**Calculated elastic constant C13, elastic constant C11, minimum optical phonon frequency and elastic constant C33 of crystals that contain antimony**

Using the unnamed code with r2SCAN, I calculated the elastic constant C13, elastic constant C11, minimum optical phonon frequency and elastic constant C33 of 9 crystals that contain antimony, and these are the values.

\begin{tabular}{lrrrr}
\hline
crystal & C13 (GPa) & C11 (GPa) & min. optical phonon at Γ (cm⁻¹) & C33 (GPa) \\
\hline
AlB2Sb2As (P3m1) & 34 & 188.9 & 74.22 & 213.3 \\
GaAlSb2 (P3m1) & 23 & 103.1 & 47.07 & 120.4 \\
Al5Sb4As (I-4) & 43 & 98.4 & 88.05 & 91.3 \\
K4TaSbO6 (P3) & 3 & 87.8 & 60.68 & 130.2 \\
LiMgSb (P4/nmm) & 21 & 87.7 & 75.42 & 75.5 \\
Gd4BiSbN4 (P4/mmm) & 34 & 84.8 & 25.50 & 41.7 \\
ZnGeSb2 (I-42d) & 38 & 82.5 & 54.83 & 82.6 \\
BaCd2Sb2 (P-3m1) & 23 & 78.2 & 41.62 & 66.4 \\
Ge3Sb4 (P6\_3/m) & 24 & 43.5 & -77.82 & 64.5 \\
\hline
\end{tabular}

Crystals with a higher minimum optical phonon frequency mostly have a higher elastic constant C11 as well. One exception is LiMgSb: its minimum optical phonon frequency is higher than that of GaAlSb2 (75.42 cm⁻¹ against 47.07 cm⁻¹), yet its elastic constant C11 is lower (87.7 GPa against 103.1 GPa).

I also see the tendency broken for Al5Sb4As against AlB2Sb2As. With 88.05 cm⁻¹, Al5Sb4As has a higher minimum optical phonon frequency than AlB2Sb2As (74.22 cm⁻¹), while its elastic constant C11 (98.4 GPa) is lower than that of AlB2Sb2As (188.9 GPa). The highest minimum optical phonon frequency I found is that of Al5Sb4As (88.05 cm⁻¹). The lowest minimum optical phonon frequency is that of Ge3Sb4 (-77.82 cm⁻¹). A reminder on reading the table: I write imaginary phonon frequencies with a minus sign, and a structure with any of them is not stable in this form.